Density and band gap across crystals that contain gallium

The table below lists the density and band gap of 7 crystals that contain gallium, all calculated with PBE in VASP 6.6.1. One thing to watch: band gaps from PBE usually fall short of measured ones.

```
crystal,structure,density (g/cm³),band gap (eV)
HfGa6W,C2/m,9.95,0.000
Nb6GaSb,Pm-3,8.64,0.000
GaInBiP,P3m1,5.94,0.000
Sc3GaN4,Cmmm,4.85,0.524
Sc5GaN6,P2/m,4.64,0.333
ScGaN2,Pna2_1,4.52,3.179
GaBP2,Pmc2_1,3.73,0.233
```

Looking down the columns, crystals with a larger band gap usually show a lower density. For Sc3GaN4 and GaBP2, the band gap is 0.524 eV and 0.233 eV, and the density is 4.85 g/cm³ and 3.73 g/cm³. Here the crystal with the larger band gap has the higher density, against the tendency. The density ranges from 3.73 g/cm³ for GaBP2 up to 9.95 g/cm³ for HfGa6W.